Using CP2K 2026.2 with PBE, volume per atom and density of states near the Fermi level were computed for 19 crystals of space group R3m, and these values make up the table below.

```
crystal      volume per atom (Å³)  DOS within 0.2 eV of the Fermi level (states/eV per atom)
Hg2BiCl                    38.549                                                        0.2
Ge3SnPb4                   34.953                                                        0.2
Ge2SnPb2                   34.219                                                        0.2
Ga2In2Sb3P                 31.161                                                        0.1
SiGeSn2                    29.292                                                        0.2
Ga2In2Sb3N                 28.958                                                        0.3
GePb5C2                    26.223                                                        0.3
InCuSe2                    25.653                                                        0.2
Ga4Sb2PN                   23.104                                                        0.2
InB4Sb5                    21.898                                                        0.3
Si3Ge3Sn2C2                19.971                                                        0.1
Li2MgSiGe2                 19.477                                                        0.2
V3CrO6                     18.734                                                        0.4
Zr2Si3Ge3C2                18.054                                                        0.6
CoAuSi2As2                 17.213                                                        0.6
ZnCoSi2As2                 16.726                                                        0.5
Al2CuAg                    15.672                                                        0.3
HfMoC2                     14.290                                                        0.6
Zr2HfNb2N5                 11.445                                                        0.4
```

Reading down the column, Hg2BiCl has the largest volume per atom, 38.549 Å³, and Zr2HfNb2N5 the smallest, 11.445 Å³. If the rows are compared pairwise, the one with the larger volume per atom usually has the lower density of states near the Fermi level. Compare Ga2In2Sb3N with Li2MgSiGe2. With 28.958 Å³ against 19.477 Å³, Ga2In2Sb3N has the larger volume per atom, and still its density of states near the Fermi level is higher: 0.3 states/eV per atom against 0.2 states/eV per atom. The 3 crystals that contain lead have a mean volume per atom of 31.798 Å³. The others average 21.887 Å³.